# Crystals of space group I4/mmm: longitudinal speed of sound, Poisson's ratio and volume per atom

Calculations with PBEsol in VASP gave the longitudinal speed of sound, Poisson's ratio and volume per atom of 7 crystals of space group I4/mmm. The table shows the results.

| crystal | longitudinal speed of sound (km/s) | Poisson's ratio | volume per atom (Å³) |
|---|---|---|---|
| FeO | 6.07 | 0.398 | 9.7 |
| Zr2N2O | 6.98 | 0.386 | 17.6 |
| Ta2Mo | 4.53 | 0.380 | 16.8 |
| Nb2Mo | 5.66 | 0.361 | 16.6 |
| SrPd2As2 | 4.30 | 0.321 | 19.4 |
| Na3Sb | 3.59 | 0.277 | 25.7 |
| Sc2GaN3 | 8.79 | 0.220 | 10.7 |

The volume per atom tends to fall as the longitudinal speed of sound rises. When the longitudinal speed of sound is higher, the volume per atom is mostly smaller. Zr2N2O and Nb2Mo go against this trend. Zr2N2O has the higher longitudinal speed of sound of the two, 6.98 km/s against 5.66 km/s. Yet its volume per atom is larger: 17.6 Å³ against 16.6 Å³. Na3Sb has the largest volume per atom in the table, 25.7 Å³. FeO has the smallest, 9.7 Å³.